Below are 6 crystals of space group P4mm. For each one, the table shows the minimum optical phonon frequency, maximum zone-centre phonon frequency without LO shift and volume per atom that come out of our PBE calculations in VASP.

| crystal | min. optical phonon at Γ (cm⁻¹) | max. phonon at Γ, no LO shift (cm⁻¹) | volume per atom (Å³) |
|---|---|---|---|
| K2Na2PBr | 45.52 | 239.1 | 31.7 |
| TiPtRuW | 97.16 | 251.9 | 15.6 |
| TaAlCu2 | 116.31 | 305.1 | 14.3 |
| KIn2PC | 58.82 | 362.2 | 26.3 |
| TiPbSO2 | 90.80 | 444.5 | 17.2 |
| Ti2SnPbO6 | 73.73 | 777.0 | 14.1 |

- The table shows a clear tendency. Crystals whose minimum optical phonon frequency is higher mostly have a volume per atom that is smaller.
- Not every pair follows it. TiPtRuW has a minimum optical phonon frequency of 97.16 cm⁻¹ and Ti2SnPbO6 one of 73.73 cm⁻¹, but the volume per atom of TiPtRuW is 15.6 Å³, which is larger than the 14.1 Å³ of Ti2SnPbO6.
- If we scan the volume per atom column, K2Na2PBr comes out on top and Ti2SnPbO6 ends up at the bottom.